I calculated the volume per atom and elastic constant C13 of 7 crystals that contain aluminium with RPBE, using GPAW, and collected the results in the table below.

```
crystal   structure  volume per atom (Å³)  C13 (GPa)
Al2InAs3       P3m1                26.047      27.84
Al2GaAs3       P3m1                24.288      28.54
GaAlSb2       P-4m2                30.909      29.98
Al3As2P        P3m1                23.146      32.89
Al2AsP          R3m                22.670      34.27
Al2SbAs       P-4m2                27.345      37.93
GaAlAs2       P-4m2                24.387      41.96
```

The elastic constant C13 is highest for GaAlAs2, at 41.96 GPa, and lowest for Al2InAs3, at 27.84 GPa. The volume per atom and the elastic constant C13 do not follow each other in any clear way here.